### Table of volume per atom, minimum optical phonon frequency and maximum zone-centre phonon frequency without LO shift: crystals of three elements

For 9 crystals of three elements, the volume per atom, minimum optical phonon frequency and maximum zone-centre phonon frequency without LO shift given here were computed at the revPBE level using SIESTA 5.4.2.

```
crystal            volume per atom (Å³)  min. optical phonon at Γ (cm⁻¹)  max. phonon at Γ, no LO shift (cm⁻¹)
Mg2SeS (Pmn2_1)                    26.2                             70.0                                   333
MgZnF4 (Cmmm)                      12.4                             66.7                                   479
HfTiN2 (P4/mmm)                    11.0                            193.4                                   529
NiPtSi (P6_3/mmc)                  13.0                            -76.8                                   349
InAlN2 (P-4m2)                     13.4                            194.6                                   607
Pb2SeS (P3m1)                      30.4                             29.8                                   189
Zn2SeS (Pmn2_1)                    23.1                             69.7                                   290
BaRu2Bi2 (I4/mmm)                  27.5                             52.2                                   188
Hf3NbO8 (I-42m)                    11.5                            -44.9                                   681
```

In general, the volume per atom falls as the maximum zone-centre phonon frequency without LO shift rises, though not in every case. One departure concerns InAlN2 and MgZnF4. The maximum zone-centre phonon frequency without LO shift is 607 cm⁻¹ for InAlN2 and 479 cm⁻¹ for MgZnF4, while the volume per atom is 13.4 Å³ and 12.4 Å³ respectively, so the volume per atom of InAlN2 is larger despite the higher maximum zone-centre phonon frequency without LO shift. Of all entries, Pb2SeS shows the largest volume per atom (30.4 Å³). At the other end stands HfTiN2, with 11.0 Å³. Averaged over the 3 crystals that contain selenium, the volume per atom is 26.6 Å³. The remaining crystals average 14.8 Å³. Negative entries in the phonon frequency table should be read as imaginary frequencies, and they indicate that the structure is not stable in this form.